For 6 crystals of two elements, I calculated the transverse speed of sound, elastic constant C11 and volume per atom with CHGNet 0.3.0, using the chgnet package. The values are collected below.

\begin{tabular}{lrrr}
\hline
crystal & transverse speed of sound (km/s) & C11 (GPa) & volume per atom (Å³) \\
\hline
HfCd2 (cubic Laves) & 1.7 & 170 & 21.118 \\
Mg3Al (Cu3Au type) & 2.2 & 53 & 20.850 \\
Ga2Au (antifluorite) & 0.6 & 75 & 19.957 \\
WSi2 (P6\_422) & 1.5 & 179 & 13.610 \\
MoC (rock salt) & 1.3 & 370 & 10.495 \\
CrN (rock salt) & 2.7 & 265 & 8.994 \\
\hline
\end{tabular}

The transverse speed of sound ranges from 0.6 km/s for Ga2Au to 2.7 km/s for CrN. The transverse speed of sound does not follow the volume per atom in any recognisable pattern here.